# Density, band gap and lattice parameter a across crystals with the zinc-blende structure

Ran 7 crystals with the zinc-blende structure in the unnamed plane-wave code with PBEsol. The table lists the resulting density, band gap and lattice parameter a. Mean atomic mass is not a calculated result. It follows from the formula.

```
crystal  density (g/cm³)  band gap (eV)  a (Å)  mean atomic mass (u)
CsBr                2.74            4.1   8.02                 106.4
MgSe                3.28            2.5   5.94                  51.6
AlSb                4.23            1.1   6.16                  74.4
TlBr                4.83            2.8   7.31                 142.1
BeTe                5.15            1.8   5.60                  68.3
GaSb                5.57            0.0   6.11                  95.7
InAs                5.59            0.0   6.09                  94.9
```

Trend: larger band gap, lower density. It holds for most rows, not all. TlBr and MgSe go against this. Band gap: 2.8 eV for TlBr, 2.5 eV for MgSe. Density: 4.83 g/cm³ for TlBr, 3.28 g/cm³ for MgSe. So TlBr has the larger band gap but the higher density.